### Gap between filled and empty levels and maximum atomic spin moment of point defects in crystals that contain oxygen

Calculations with PBEsol+D3(BJ) in VASP 6.6.1 were carried out for 14 point defects in crystals that contain oxygen. The table lists the resulting gap between filled and empty levels and maximum atomic spin moment. The geometries used were taken from prior relaxations with r2SCAN.

\begin{tabular}{lrrrr}
\hline
crystal & crystal structure & defect & gap between filled and empty levels (eV) & max. spin moment of an atom (μB) \\
\hline
MgZn2O3 & Pmm2 & 12.5\% Ag & 0.00 & 0.3 \\
SiGe3O8 & C2 & In-doped, cell of 24 atoms & 0.00 & 0.2 \\
CO2 & P4\_12\_12 & 25\% Sb & 0.00 & 0.2 \\
ZnCdC2O6 & R-3 & C vacancy, cell of 39 atoms & 0.00 & 1.0 \\
InGaZnO4 & R3m & P-doped, cell of 28 atoms & 0.00 & 0.3 \\
PbO2 & Pa-3 & N-doped, cell of 48 atoms & 0.00 & 0.6 \\
Na3ClO & Pm-3m & Na vacancy, cell of 34 atoms & 0.02 & 0.3 \\
K6Si2O7 & P2\_1/c & H interstitial, cell of 31 atoms & 0.03 & 0.1 \\
MgO2 & Pa-3 & 12.5\% B & 0.34 & 0.3 \\
SiGeN2O & Cm & Sb-doped, cell of 35 atoms & 0.36 & 0.2 \\
SnSiO4 & C222\_1 & Bi-doped, cell of 24 atoms & 0.37 & 0.2 \\
MgO & wurtzite & 4.17\% N & 0.52 & 0.5 \\
Si3GeO8 & C2 & F interstitial, cell of 25 atoms & 0.76 & 0.5 \\
BeTeO4 & I-4 & Te vacancy, cell of 29 atoms & 1.03 & 0.4 \\
\hline
\end{tabular}

The data showed no consistent trend between the maximum atomic spin moment and the gap between filled and empty levels. A mean gap between filled and empty levels of 0.00 eV was found for the 3 crystals that contain zinc, compared with 0.31 eV for the remainder.